## Calculated volume per atom, Young's modulus and elastic constant C44 for crystals with the fcc structure

Each row of the table is one of 11 crystals with the fcc structure. The columns hold volume per atom, Young's modulus and elastic constant C44. These were obtained from calculations with PET-OMat-S in UPET 0.3.1.

\begin{tabular}{lrrr}
\hline
crystal & volume per atom (Å³) & Young's modulus (GPa) & C44 (GPa) \\
\hline
Rb & 91.4 & 4.93 & 3 \\
Sr & 54.9 & 14.31 & 10 \\
Li & 20.1 & 16.54 & 12 \\
Ca & 42.1 & 21.62 & 14 \\
Ag & 17.9 & 60.52 & 34 \\
Zr & 23.2 & 73.46 & 37 \\
Ge & 19.3 & 75.01 & 38 \\
Cu & 11.8 & 131.95 & 78 \\
Ni & 10.8 & 242.86 & 128 \\
Co & 10.9 & 244.87 & 144 \\
Ru & 13.8 & 416.99 & 230 \\
\hline
\end{tabular}

In this table, a larger volume per atom tends to go with a lower elastic constant C44. The tendency has exceptions. Compare Ru with Ni. The volume per atom is 13.8 Å³ for Ru and 10.8 Å³ for Ni, so it is larger for Ru. The elastic constant C44 is 230 GPa for Ru and 128 GPa for Ni, which is higher for Ru. For Rb, the volume per atom is 91.4 Å³. No other crystal in the table reaches this value. At the other end, Ni has the smallest volume per atom, 10.8 Å³.